### Calculated band gaps of crystals that contain iodine

We compute the band gaps of 13 crystals that contain iodine with PBE0@PBE, using GPAW 26.7.0, and collect the results in the table below. Before computing these values, we optimize the structures with r2SCAN. The mean atomic mass does not come from the calculations but follows directly from the formula.

| crystal | structure | mean atomic mass (u) | band gap (eV) |
|---|---|---|---|
| ZnI2O6 | P2_1 | 46.13 | 5.493 |
| Rb2TeI6 | Fm-3m | 117.77 | 2.525 |
| AgBiI4 | Imma | 137.41 | 2.686 |
| CsSnIBrCl | P4/mmm | 98.77 | 1.445 |
| CsI | CsCl type | 129.91 | 5.462 |
| SnH5CI3N2 | Amm2 | 45.37 | 2.012 |
| Cs2KInI6 | Fm-3m | 118.11 | 2.909 |
| Rb2PtI6 | Fm-3m | 125.27 | 1.812 |
| CsBaI3 | Pnma | 130.19 | 5.505 |
| LiI | rock salt | 66.92 | 5.960 |
| Cs2Sn2IBr4Cl | P4/mmm | 98.52 | 1.769 |
| NaIO4 | I4_1/a | 35.65 | 4.875 |
| RbPbI2Br | Pmmm | 125.27 | 3.549 |

The entries do not reveal a consistent dependence of the band gap on the mean atomic mass.